Crystals of three elements: formation energy, density and band gap

This table records the formation energy, density and band gap calculated for 13 crystals of three elements. The unnamed code was used with rVV10 throughout. The mean atomic mass was obtained from the formula of each crystal, not from the calculations.

```
crystal	structure	formation energy (eV/atom)	density (g/cm³)	band gap (eV)	mean atomic mass (u)
AlB3P4	C2/m	-0.01	2.24	0.00	23
AlBP2	C2/m	-0.24	2.58	0.00	25
AlBP2	P3m1	0.00	2.68	0.00	25
Cu2ReCl6	R-3	-0.71	4.44	0.38	58
GeSnSe2	Pmc2_1	-0.36	5.38	0.65	87
SrSnO2	P4mm	-2.11	5.57	1.26	60
ZnSnO2	P2_1/m	-1.33	5.59	1.28	54
CdSn5Se6	Cmm2	-0.33	5.65	0.00	98
SnPbBr4	P4/nmm	-0.99	5.72	1.07	108
As2Te2Se	R-3m	-0.05	5.76	0.25	97
TaMo3Se8	Cm	-0.63	7.07	0.00	92
Mo3Te5Se	R3	-0.16	7.11	0.24	112
W4Te3S5	Cm	-0.53	8.17	0.70	107
```

Averaged over the 5 crystals that contain tin, the band gap was 0.85 eV. For the rest it was 0.20 eV. In most cases, a larger band gap went with a lower formation energy. The tendency did not hold for As2Te2Se and TaMo3Se8. As2Te2Se had a band gap of 0.25 eV and a formation energy of -0.05 eV/atom, while TaMo3Se8 had 0.00 eV and -0.63 eV/atom, so the larger band gap came with the higher formation energy. A further exception was found for Mo3Te5Se and CdSn5Se6: Mo3Te5Se had the larger band gap (0.24 eV against 0.00 eV), yet its formation energy was higher than that of CdSn5Se6 (-0.16 eV/atom against -0.33 eV/atom).